## Table of densities of states near the Fermi level for crystals that contain indium

We consider 12 crystals that contain indium. Their densities of states near the Fermi level were calculated with FLEUR at the WC level and are listed below. Before the present calculations, all structures were relaxed with PBE. The mean atomic mass is included for reference. It is derived from the formula, not from the calculations.

| crystal | structure | mean atomic mass (u) | DOS within 0.2 eV of the Fermi level (states/eV per atom) |
|---|---|---|---|
| La2InAu2Ge | P3m1 | 143.2 | 0.66 |
| Zr2InAu2 | P4/mbm | 138.2 | 0.63 |
| Lu2In3Sn3 | Pmm2 | 131.3 | 0.51 |
| In3Sb | Pmm2 | 116.6 | 0.50 |
| GaIn7 | Cmmm | 109.2 | 0.46 |
| InRh2Ge3 | Fmm2 | 89.8 | 0.46 |
| Li5InP | P4/mmm | 25.8 | 0.44 |
| NaInCuS3 | Imm2 | 49.6 | 0.43 |
| Ta2InC | P6_3/mmc | 122.2 | 0.43 |
| In2F | CdI2 type | 82.9 | 0.32 |
| Li2LaIn | Heusler | 66.9 | 0.30 |
| AlInBiAs | P3m1 | 106.4 | 0.17 |

Of the crystals listed, La2InAu2Ge has the highest density of states near the Fermi level, 0.66 states/eV per atom, and AlInBiAs the lowest, 0.17 states/eV per atom. In general, a higher mean atomic mass goes together with a higher density of states near the Fermi level. An exception is AlInBiAs. Its mean atomic mass of 106.4 u exceeds the 25.8 u of Li5InP, but its density of states near the Fermi level, 0.17 states/eV per atom, is lower than that of Li5InP, 0.44 states/eV per atom.